Table of crystals of space group P2/m that contain oxygen: band gaps

With LAK in VASP 6.6.1, the band gaps were calculated for 11 crystals of space group P2/m that contain oxygen. The results are listed in the table. The crystal structures were relaxed beforehand with r2SCAN. This is a different method. The mean atomic mass is fixed by the formula. It is not obtained from the calculations.

| crystal | band gap (eV) | mean atomic mass (u) |
|---|---|---|
| Hf3SnO8 | 4.13 | 65 |
| Hf3NbO8 | 0.00 | 63 |
| PtSnO4 | 0.53 | 63 |
| ZrHf3O8 | 4.38 | 63 |
| Hf3GeO8 | 3.48 | 61 |
| Hf3TiO8 | 2.85 | 59 |
| TaNbO5 | 2.37 | 51 |
| HfTiRu2O8 | 0.00 | 46 |
| Nb2O5 | 2.22 | 38 |
| TiCu3O4 | 0.59 | 38 |
| Mg4ZrSnO8 | 4.50 | 31 |

The crystals that contain titanium number 3. A mean band gap of 1.15 eV is found for them, against 2.70 eV for the rest. No clear tendency links the mean atomic mass to the band gap in these data.